Calculation of volume per atom and density of states near the Fermi level for crystals that contain yttrium

In the table, calculated values of the volume per atom and density of states near the Fermi level are given for 15 crystals that contain yttrium. The calculations were performed with the unnamed code at the r2SCAN level.

\begin{tabular}{lrrr}
\hline
crystal & structure & volume per atom (Å³) & DOS within 0.2 eV of the Fermi level (states/eV per atom) \\
\hline
SrYFe2O5 & P4/mmm & 12.24 & 0.2 \\
YRh2Si2 & I4/mmm & 16.25 & 0.4 \\
YPt6B2 & P6/mmm & 16.34 & 0.3 \\
YOs2Si2 & I4/mmm & 16.68 & 0.5 \\
YPd2Si2 & I4/mmm & 16.96 & 0.5 \\
Y3ScCu4 & Im-3m & 19.84 & 0.6 \\
YGe3 & Cmcm & 20.68 & 0.3 \\
Y3AlO & Pm-3m & 21.02 & 0.6 \\
Y2TaAs3O & Immm & 21.24 & 0.1 \\
Y3Zn2Cu & P4/mmm & 22.01 & 0.8 \\
Y3Zn2Ag & P4/mmm & 23.00 & 0.8 \\
GdYGe2 & Amm2 & 23.07 & 0.5 \\
Y6O & P-31m & 27.88 & 1.4 \\
YTe & WC type & 29.63 & 1.3 \\
LaY & P3m1 & 35.17 & 1.5 \\
\hline
\end{tabular}

A tendency is observed for the volume per atom to be larger where the density of states near the Fermi level is higher. YOs2Si2 goes against this: its density of states near the Fermi level is higher than that of Y2TaAs3O (0.5 states/eV per atom against 0.1 states/eV per atom), yet its volume per atom is smaller (16.68 Å³ against 21.24 Å³). For Y3ScCu4 relative to GdYGe2, too, the tendency is not observed. With 0.6 states/eV per atom against 0.5 states/eV per atom, the density of states near the Fermi level of Y3ScCu4 is higher, whereas its volume per atom of 19.84 Å³ is smaller than the value of 23.07 Å³ found for GdYGe2.